Listed below are 16 crystals of space group Fm-3m together with their mean nearest-neighbour distance and band gap, as calculated with r2SCAN using VASP 6.6.1. The mean atomic mass in the table is not a calculated result but follows directly from the chemical formula.

| crystal | mean nearest-neighbour distance (Å) | band gap (eV) | mean atomic mass (u) |
|---|---|---|---|
| Na3InF6 | 2.25 | 5.7 | 29.78 |
| BiF3 | 2.47 | 4.8 | 66.49 |
| Rb3ScCl6 | 2.83 | 4.6 | 51.41 |
| K2WSnO6 | 2.12 | 3.3 | 47.67 |
| PbF3 | 2.13 | 2.3 | 66.05 |
| KLaTi2O6 | 2.11 | 2.2 | 36.97 |
| KTi2BiO6 | 2.11 | 1.9 | 43.98 |
| Ca2LiReO6 | 2.05 | 1.9 | 36.93 |
| Ba2TaSnO6 | 2.22 | 0.0 | 67.03 |
| RbLaV2O6 | 2.09 | 0.0 | 42.23 |
| Ba6GeSnO2 | 2.94 | 0.0 | 104.73 |
| Ba2SnPbO6 | 2.25 | 0.0 | 69.66 |
| Nb3In | 2.91 | 0.0 | 98.38 |
| FeCu3 | 2.48 | 0.0 | 61.62 |
| BaCaNb2O6 | 2.19 | 0.0 | 45.92 |
| Sr2TiCrO6 | 2.08 | 0.0 | 37.11 |

With 2.94 Å, the mean nearest-neighbour distance of Ba6GeSnO2 is the largest in the table. That of Ca2LiReO6, 2.05 Å, is the smallest. In general, a higher mean atomic mass goes with a larger mean nearest-neighbour distance, although the trend is not strict. The comparison of KTi2BiO6 with Na3InF6 departs from the trend: the mean atomic mass is 43.98 u for KTi2BiO6 and 29.78 u for Na3InF6, but the mean nearest-neighbour distance is 2.11 Å and 2.25 Å, so KTi2BiO6 has the smaller value.